**Point defects in crystals that contain sulfur: maximum atomic spin moment and maximum gap near the Fermi level**

Listed below are 9 point defects in crystals that contain sulfur with their maximum atomic spin moment and maximum gap near the Fermi level. These are calculated values, obtained with HSE06 in VASP. The calculations used crystal structures that had previously been relaxed with r2SCAN.

```
crystal,crystal structure,defect,max. spin moment of an atom (μB),max. gap near the Fermi level (eV)
In5AgSe4S4,P-42m,"Zn-doped, cell of 28 atoms",0.2,0.8
BiAs2S4,P1,"Ge-doped, cell of 28 atoms",0.2,1.0
Sn3Se5S,–,"P-doped, sheet, cell of 27 atoms",0.2,0.9
WSeS,–,"25% Bi, sheet",0.2,1.3
CdCu2GeS4,Pmn2_1,"Br-doped, cell of 32 atoms",0.2,0.7
ZnCd5Se2S4,Cm,"Cd vacancy (site 4 of 5), cell of 23 atoms",0.3,1.6
HfSn3S8,R-3m,"far pair of P dopants, cell of 48 atoms",0.4,0.9
RuS2,Pa-3,"Cl-doped, cell of 24 atoms",0.4,0.4
ZnS,R3m,5% Sb,0.4,1.5
```

In the table, the Cd vacancy in ZnCd5Se2S4 has the largest maximum gap near the Fermi level and Cl-doped RuS2 the smallest maximum gap near the Fermi level, with values of 1.6 eV and 0.4 eV respectively. There is no evident connection between the maximum gap near the Fermi level and the maximum atomic spin moment among these crystals.